Crystals that contain cobalt: volume per atom, density and formation energy

Calculations with MACE-MPA-0 in MACE give the volume per atom, density and formation energy of 13 crystals that contain cobalt, collected in the table below.

```
crystal       structure  volume per atom (Å³)  density (g/cm³)  formation energy (eV/atom)
Al7Co              Pmmm                  15.1              3.4                     −0.0953
CoNiRu2Si8         P4mm                  14.1              5.3                     −0.3820
AlCoNi4Si4         Cmmm                  11.2              6.4                     −0.4015
Al3CoRhRu          Amm2                  13.0              7.3                     −0.7987
Co2Ni2SiGe3          P1                  13.1              7.6                     −0.3355
GaCo3Ge2         P6/mmm                  13.9              7.8                     −0.2723
AlCoAg2         Heusler                  15.2              8.2                      0.1841
FeCo3              Cmmm                  11.2              8.6                      0.0268
Ta4Al7Co           Imm2                  15.6              8.6                     −0.2314
FeCo3Ni6Ru2          Cm                  11.6              9.4                      0.0789
CoRu2             P-62m                  12.9             11.2                      0.1096
Hf3CoRu2As3        Amm2                  15.9             11.9                     −0.7754
TaCo3        Cu3Au type                  12.2             12.2                     −0.2379
```

Knowing the formation energy of a crystal here says little about its volume per atom.